Results for tellurium interstitials: gap between filled and empty levels and defect formation energy

This table summarises the gap between filled and empty levels and defect formation energy of 9 tellurium interstitials. Each value comes from an r2SCAN calculation run in GPAW 26.7.0.

\begin{tabular}{lrrrr}
\hline
crystal & crystal structure & defect & gap between filled and empty levels (eV) & defect formation energy (eV) \\
\hline
BaTe & CsCl type & Te interstitial, cell of 33 atoms & 0.72 & 4.80 \\
PbTe & rock salt & Te interstitial, cell of 33 atoms & 0.54 & 2.38 \\
Ge4Te3Se & Cm & Te interstitial, cell of 25 atoms & 0.00 & 2.36 \\
Mg8TeSe3S4 & P3m1 & Te interstitial, cell of 49 atoms & 2.26 & 2.01 \\
AgAuTe4 & P2/c & Te interstitial, cell of 25 atoms & 0.00 & 1.76 \\
InTlTe2 & I4/mcm & Te interstitial, cell of 33 atoms & 0.58 & 1.67 \\
MgCdTe2 & P-4m2 & Te interstitial, cell of 33 atoms & 1.77 & 1.62 \\
Hf2Sn2TeS7 & Cm & Te interstitial, cell of 25 atoms & 0.00 & 1.60 \\
Cd2TeSe & P-4m2 & Te interstitial, cell of 33 atoms & 0.81 & 1.55 \\
\hline
\end{tabular}

For the Te interstitial in MgCdTe2, the defect formation energy is 1.62 eV and the gap between filled and empty levels 1.77 eV. For the Te interstitial in Hf2Sn2TeS7, the figures are 1.60 eV and 0.00 eV, so a similar defect formation energy comes with a clearly different gap between filled and empty levels. Within this set, knowing the defect formation energy of a crystal says little about its gap between filled and empty levels.

Defect energies are given for neutral defects, with atoms exchanged with the pure elements.